Below are the formation energy, volume per atom and density of 11 crystals of two elements. These were computed, not measured. We used r2SCAN as run in the unnamed plane-wave code. Unlike the other columns, the mean atomic mass was not computed. It was derived from the formula.

```
crystal	structure	formation energy (eV/atom)	volume per atom (Å³)	density (g/cm³)	mean atomic mass (u)
Li13Al5	P-3m1	-0.11	16.87	1.23	12.51
Li3In2	R-3m	-0.37	18.95	4.39	50.09
TbAl4	Imma	-0.37	18.71	4.74	53.37
Ni4Mo	I4/m	-0.04	11.33	9.70	66.14
Ti2Pd	P4/nmm	-0.33	16.25	6.89	67.38
V3Sb2	R-3m	-0.21	17.77	7.41	79.27
Na2Au	I4/mcm	-0.28	24.88	5.41	80.98
FeSb2	Pnnm	0.14	19.81	8.36	99.79
SnSb	rock salt	0.03	28.89	6.91	120.23
La7Pt3	P6_3mc	-0.85	30.69	8.43	155.76
Ta5W	Cmmm	-0.03	17.64	17.08	181.43
```

Mean atomic mass and density tended to rise together. A higher mean atomic mass usually came with a higher density. An exception appeared with SnSb. Its mean atomic mass of 120.23 u exceeded the 66.14 u of Ni4Mo. Its density of 6.91 g/cm³ was nonetheless lower than that of Ni4Mo, which was 9.70 g/cm³. The atoms of SnSb were heavier, yet SnSb was the less dense crystal. Its atoms took up more room: 28.89 Å³ per atom against 11.33 Å³ for Ni4Mo. Density is mean atomic mass over volume per atom. The extra room more than made up for the mass.